Crystals of space group Cm that contain phosphorus, with calculated density, band gap, formation energy and mean nearest-neighbour distance

This table gives the density, band gap, formation energy and mean nearest-neighbour distance of 15 crystals of space group Cm that contain phosphorus. The values come from PBE calculations run in VASP.

| crystal | density (g/cm³) | band gap (eV) | formation energy (eV/atom) | mean nearest-neighbour distance (Å) |
|---|---|---|---|---|
| Ga3InBi2SbP | 6.06 | 0.000 | −0.05 | 2.6018 |
| AlIn5P2N4 | 5.55 | 0.000 | −0.06 | 2.1716 |
| GaIn5Sb4AsP | 5.29 | 0.000 | −0.14 | 2.6882 |
| In4As3P | 5.15 | 0.000 | −0.23 | 2.6322 |
| In4SbAsP2 | 5.03 | 0.000 | −0.17 | 2.6303 |
| Al2Ga3Sb3AsP | 4.57 | 0.208 | −0.25 | 2.5164 |
| Al2Ga4SbPN4 | 4.51 | 0.000 | −0.32 | 2.0166 |
| Al3Ga2Sb2As2P | 4.20 | 0.308 | −0.30 | 2.4863 |
| Al5In2As6P | 4.06 | 1.008 | −0.42 | 2.4827 |
| Al5Ga3As7P | 4.01 | 1.224 | −0.44 | 2.4579 |
| Al3Ga2SbAs2P2 | 3.89 | 0.787 | −0.39 | 2.4416 |
| Al3GaB2As4P2 | 3.87 | 0.329 | −0.21 | 2.2149 |
| AlB4P5 | 2.81 | 0.572 | −0.32 | 2.0134 |
| Al5GaP5N | 2.74 | 0.839 | −0.57 | 2.2331 |
| YAl3P4 | 2.62 | 1.584 | −0.64 | 2.4217 |

Ga3InBi2SbP has the highest formation energy, with −0.05 eV/atom. YAl3P4 has the lowest, with −0.64 eV/atom. The band gap and the formation energy tend to move in opposite directions. Where the band gap is larger, the formation energy is mostly lower.

Al3GaB2As4P2 and Al2Ga4SbPN4 go against this tendency. Al3GaB2As4P2 has the larger band gap of the two (0.329 eV against 0.000 eV). Yet its formation energy is higher (−0.21 eV/atom against −0.32 eV/atom). The mean formation energy is −0.36 eV/atom for the 11 crystals that contain aluminium. It is −0.15 eV/atom for the remaining crystals. These calculations do not tell whether each crystal can be made. A few of them have only been described on paper.